Ionisation energy and band gap of films that contain selenium

This table gives ionisation energy and band gap for 8 films that contain selenium. They were computed in VASP at the HSE06 level. Geometries were taken from a prior relaxation with PBE.

| crystal | crystal structure | film | ionisation energy (eV) | band gap (eV) |
|---|---|---|---|---|
| GeSe2(110) | I-42d | 12.8 Å | 6.808 | 2.382 |
| CdSe(110) | zinc blende | 13.1 Å | 6.273 | 1.997 |
| ZnHg2SeS2(11-20) | P3m1 | 6.2 Å | 6.260 | 1.997 |
| ZnSe2(110) | Pa-3 | 4.5 Å | 5.960 | 2.024 |
| Hg3TeSeS(11-20) | P3m1 | 6.7 Å | 5.829 | 1.422 |
| MgHg2Te2Se(100) | I-4m2 | 9.2 Å | 5.816 | 1.551 |
| BiSbSe3(100) | Pnma | 17.4 Å | 5.742 | 1.469 |
| NaCr2AgSe4(11-20) | – | 8 Å, Ag at the surface | 5.701 | 0.891 |

Of all entries, GeSe2(110) has the highest ionisation energy (6.808 eV) and NaCr2AgSe4(11-20) the lowest (5.701 eV). The ionisation energy and the band gap tend to rise together: a higher ionisation energy usually goes with a larger band gap. The tendency does not hold for CdSe(110) and ZnSe2(110). Although the ionisation energy of CdSe(110), 6.273 eV, is higher than that of ZnSe2(110), 5.960 eV, its band gap of 1.997 eV is smaller than the 2.024 eV of ZnSe2(110).